# Computed distance to the site's neighbours and maximum atomic spin moment of point defects in crystals that contain cadmium

The table lists 9 point defects in crystals that contain cadmium. For each, it gives the distance to the site's neighbours and maximum atomic spin moment. The values were calculated with PBEsol in the unnamed code.

```
crystal    crystal structure                      defect  mean distance to neighbours (Å)  max. spin moment of an atom (μB)
Mn3Cd2Te5                R3m  Bi-doped, cell of 30 atoms                             3.07                               4.3
MnCd3Te4                Pmm2  Sb-doped, cell of 32 atoms                             2.72                               4.1
MgCdSeS                 Pmm2  As-doped, cell of 32 atoms                             2.60                               0.3
CdSbS2Br                C2/m                    16.7% Si                             2.50                               0.2
CdS                 wurtzite                      25% Ti                             2.42                               1.4
MgZnCdO3                P3m1   N-doped, cell of 36 atoms                             2.10                               0.5
CdSnO3                  Pnma  Ga-doped, cell of 40 atoms                             2.02                               0.1
ZnCdO2                  P3m1  Cu-doped, cell of 36 atoms                             2.00                               0.6
Cd2SiGeO6                 R3  Ga-doped, cell of 40 atoms                             1.99                               0.1
```

The mean maximum atomic spin moment was 0.3 μB for the 4 crystals that contain oxygen. It was 2.1 μB for all other crystals. A larger maximum atomic spin moment generally went with a larger distance to the site's neighbours. This was a tendency, not a strict rule. Compare Cu-doped ZnCdO2 with CdSbS2Br with 16.7% Si. The maximum atomic spin moment of Cu-doped ZnCdO2 was 0.6 μB, that of CdSbS2Br with 16.7% Si was 0.2 μB. The distance to the site's neighbours came to 2.00 Å and 2.50 Å. So the distance to the site's neighbours of Cu-doped ZnCdO2 was smaller, against the tendency.